**Calculated work function, density of states near the Fermi level and mean nearest-neighbour distance of films with (100) faces**

Each row of the table belongs to one of 8 films with (100) faces and gives work function, density of states near the Fermi level and mean nearest-neighbour distance, calculated with PBEsol in VASP.

| crystal | crystal structure | film | work function (eV) | DOS within 0.2 eV of the Fermi level (states/eV per atom) | mean nearest-neighbour distance (Å) |
|---|---|---|---|---|---|
| VPd3(100) | I4/mmm | 5.7 Å | 4.70 | 1.10 | 2.637 |
| CuAu3Sn4(100) | C2/m | 10.8 Å | 4.60 | 0.48 | 2.640 |
| InSb(100) | – | 14 Å, Sb at the surface | 4.33 | 0.48 | 2.984 |
| MnCoAs(100) | Pmm2 | 5.3 Å | 4.32 | 0.87 | 2.350 |
| Al4CuRh(100) | I422 | 12.0 Å | 4.32 | 0.43 | 2.492 |
| Al3Sn(100) | I4/mmm | 6.4 Å | 4.26 | 0.44 | 2.952 |
| Ti2Mo2CN3(100) | Imm2 | 4.3 Å | 3.92 | 0.65 | 2.044 |
| Zr4ZnPt(100) | – | 11 Å, Zr at the surface | 3.92 | 1.21 | 2.776 |

In this table the mean nearest-neighbour distance and the work function show no clear relation.